Calculated elastic constants C11 of crystals that contain lithium

The values in the table come from r2SCAN calculations in GPAW 26.7.0 and give the elastic constants C11 of 13 crystals that contain lithium. The mean atomic mass in the table is not a result of the calculations but follows from the formula.

```
crystal,mean atomic mass (u),C11 (GPa)
NaLi2As (Heusler),27.95,66
LiZn2Rh (Heusler),60.15,130
LiTaRu2 (Heusler),97.51,306
LiMgSn (half-Heusler),49.98,54
NaLi2P (Heusler),16.96,76
Li2CuPb (F-43m),71.16,68
Li2IBr (P4/mmm),55.17,46
Li2NiH4 (I4/mmm),10.94,99
LiTl (Fd-3m),105.66,29
Li2InPt (F-43m),80.95,90
Li2Se (antifluorite),30.95,69
LiAl2Rh (Heusler),40.95,171
LiSb (P4/mmm),64.35,132
```

In this table, the elastic constant C11 does not follow the mean atomic mass in any clear way. The elastic constant C11 ranges from 29 GPa for LiTl to 306 GPa for LiTaRu2.